Surface energy and mean nearest-neighbour distance of films with (110) faces

For 11 films with (110) faces, I ran EAM calculations in LAMMPS and collected the surface energy and mean nearest-neighbour distance in the table below.

| crystal | crystal structure | film | surface energy (J/m²) | mean nearest-neighbour distance (Å) |
|---|---|---|---|---|
| FeCo(110) | CsCl type | 6.0 Å | 1.76 | 2.4278 |
| Fe2CoNi(110) | P4/mmm | 8.2 Å | 1.66 | 2.4357 |
| Fe(110) | bcc | 11.9 Å | 1.65 | 2.4709 |
| FeNi(110) | P4mm | 3.5 Å | 1.72 | 2.4774 |
| Co(110) | fcc | 3.7 Å | 3.50 | 2.4966 |
| W(110) | bcc | 6.7 Å | 2.31 | 2.6791 |
| AuPd(110) | P4/mmm | 10.0 Å | 1.32 | 2.7598 |
| Zr2Cu(110) | I4/mmm | 9.0 Å | 1.26 | 2.7714 |
| Nb(110) | bcc | 14.0 Å | 2.04 | 2.8009 |
| Ta(110) | bcc | 16.4 Å | 1.97 | 2.8171 |
| Ag(110) | fcc | 5.7 Å | 0.76 | 2.8227 |

Sorting by surface energy does not put the mean nearest-neighbour distance in any recognizable order. FeCo(110) sits at the low end with a mean nearest-neighbour distance of 2.4278 Å, and Ag(110) at the high end with 2.8227 Å.